**Crystals that contain oxygen and their minimum direct gap and formation energy**

The minimum direct gap and formation energy given here for 13 crystals that contain oxygen are calculated values, obtained with LDA in GPAW.

| crystal | structure | minimum direct gap (eV) | formation energy (eV/atom) |
|---|---|---|---|
| BeO | rock salt | 8.9 | -2.62 |
| MgO | rock salt | 5.0 | -3.06 |
| HfO2 | P4_2/nmc | 4.6 | -3.87 |
| ZrGe2O6 | C222 | 4.3 | -2.33 |
| ZrO2 | Pbca | 3.5 | -3.88 |
| Sr2ZnWO6 | P2_1/c | 3.1 | -2.84 |
| Sr3Ti2PbO9 | P-3m1 | 2.8 | -2.99 |
| Sr3Ti2SnO9 | P-3m1 | 2.8 | -3.21 |
| Cs4WSeO6 | P3 | 2.2 | -1.86 |
| NaSbO3 | R3c | 1.7 | -1.88 |
| TaAg3Sb2O9 | P-3m1 | 1.4 | -1.49 |
| WSiGeO6 | P2 | 0.8 | -2.11 |
| ZnCu2O4 | I4_1/amd | 0.4 | -0.94 |

A general tendency is observed for the minimum direct gap to fall as the formation energy rises. One departure is seen for BeO, whose formation energy of -2.62 eV/atom is higher than the -3.88 eV/atom of ZrO2, while its minimum direct gap of 8.9 eV is larger than the 3.5 eV of ZrO2. The highest formation energy in the table is found for ZnCu2O4 (-0.94 eV/atom), the lowest for ZrO2 (-3.88 eV/atom).